## Mean nearest-neighbour distance and surface energy across films with (100) faces

This entry collects the mean nearest-neighbour distance and surface energy of 17 films with (100) faces. All values come from rigid-ion Morse calculations run in LAMMPS.

```
crystal         crystal structure    film  mean nearest-neighbour distance (Å)  surface energy (J/m²)
Mg4ZnO5(100)                 C2/m   4.3 Å                                 1.91                   3.00
ZrGeO4(100)                  Cmmm   6.6 Å                                 1.90                   2.21
GeSnO4(100)                  Cmmm  16.3 Å                                 1.89                   2.12
SnSiO4(100)                Pmn2_1   4.4 Å                                 1.70                   2.11
GeO2(100)                  rutile  11.0 Å                                 1.83                   2.10
CaZrO3(100)                  Pnma   8.7 Å                                 2.12                   2.06
BaSrZr2O6(100)              I-42m  11.6 Å                                 2.18                   1.95
Al2O3(100)                   C2/m   5.7 Å                                 1.75                   1.70
ZnGeO3(100)                  Pnma   7.6 Å                                 1.85                   1.70
MgZnO2(100)                Pmn2_1   5.0 Å                                 1.93                   1.28
CaLi2SiO4(100)              I-42m  10.0 Å                                 1.78                   1.24
MgSiO3(100)                  C2/m  10.4 Å                                 1.76                   1.23
MgZn3O4(100)                 Imm2   3.5 Å                                 1.97                   1.12
Mg5ZnO6(100)                 C2/m  19.2 Å                                 2.11                   1.10
MgO(100)                 P4_2/mnm  11.1 Å                                 1.93                   0.93
TiGeO4(100)                  Imm2   3.7 Å                                 1.73                   0.72
MgGeO3(100)                  C2/m  18.5 Å                                 1.79                   0.71
```

Whatever the mean nearest-neighbour distance, the surface energy varies without any evident dependence on it in this set.